# Data brief: outward shift of the neighbours and defect formation energy of point defects in crystals that contain germanium

For each of 8 point defects in crystals that contain germanium, the table gives the outward shift of the neighbours and defect formation energy as calculated with PET-MAD-S 1.6 in UPET 0.3.1.

```
crystal   crystal structure                                                             defect  mean outward shift of neighbours (Å)  defect formation energy (eV)
SiGe                     Cm                         Si vacancy (site 6 of 6), cell of 35 atoms                                -0.264                          3.66
SiGe3                  Imm2                        Ge vacancy (next to 4 Ge), cell of 31 atoms                                -0.286                          2.67
Ge7Sn                  P3m1                         Ge vacancy (site 4 of 7), cell of 31 atoms                                -0.284                          2.61
Nb3Ge                 Pm-3n                                       Nb vacancy, cell of 31 atoms                                -0.007                          1.90
Ru4Si3Ge                 R3  Ge-on-Ru antisite (next to 1 Ge, 6 Ru and 6 Si), cell of 32 atoms                                 0.044                          1.65
Pd5GeSn              P4/mmm                        Pd vacancy (11-fold site), cell of 27 atoms                                -0.022                          1.39
TiSiGeC                P3m1                                        C vacancy, cell of 35 atoms                                 0.017                          0.29
HfTi3Ge4               Pmmm        Hf-on-Ti antisite (next to 8 Ge and 4 Ti), cell of 32 atoms                                 0.054                          0.15
```

The largest outward shift of the neighbours belongs to the Hf-on-Ti antisite in HfTi3Ge4 and the smallest outward shift of the neighbours to the Ge vacancy in SiGe3. Where the outward shift of the neighbours is larger, the defect formation energy is mostly lower. For the Si vacancy in SiGe and the Ge vacancy in SiGe3 the order is different: the Si vacancy in SiGe has the larger outward shift of the neighbours (-0.264 Å versus -0.286 Å), while its defect formation energy (3.66 eV) is higher than that of the Ge vacancy in SiGe3 (2.67 eV).